Calculations with PBEsol+DMFT in w2dynamics 1.1.5 on the bands of Quantum ESPRESSO 7.5 were made for 10 crystals of space group Cmmm that contain tungsten, and the quasiparticle mass enhancement and maximum lasting d-shell moment obtained from them are listed below. The crystal structures had been relaxed beforehand with r2SCAN. The calculations assume a paramagnet at 600 K.

```
crystal    mass enhancement  max. lasting moment of a d shell (μB)
NbW                    1.04                                   0.06
TaWMo4                 1.06                                   0.05
RuW                    1.06                                   0.02
RuWO4                  1.35                                   0.29
WMo                    1.05                                   0.03
NbWSi2Ge2              1.04                                   0.09
WMoSi2Ge2              1.03                                   0.00
VW                     1.20                                   0.23
Sr4WMoO8               2.71                                   1.75
TiW                    1.14                                   0.23
```

The largest maximum lasting d-shell moment in the table was that of Sr4WMoO8, 1.75 μB, and the smallest was that of WMoSi2Ge2, 0.00 μB. In most cases, a crystal with a larger maximum lasting d-shell moment than another also had a larger quasiparticle mass enhancement. This did not hold for NbW and RuW. The maximum lasting d-shell moment of NbW was larger (0.06 μB against 0.02 μB), while its quasiparticle mass enhancement was smaller (1.04 against 1.06).

Such calculations left open whether all these crystals could be made. Some of them had never existed except on paper.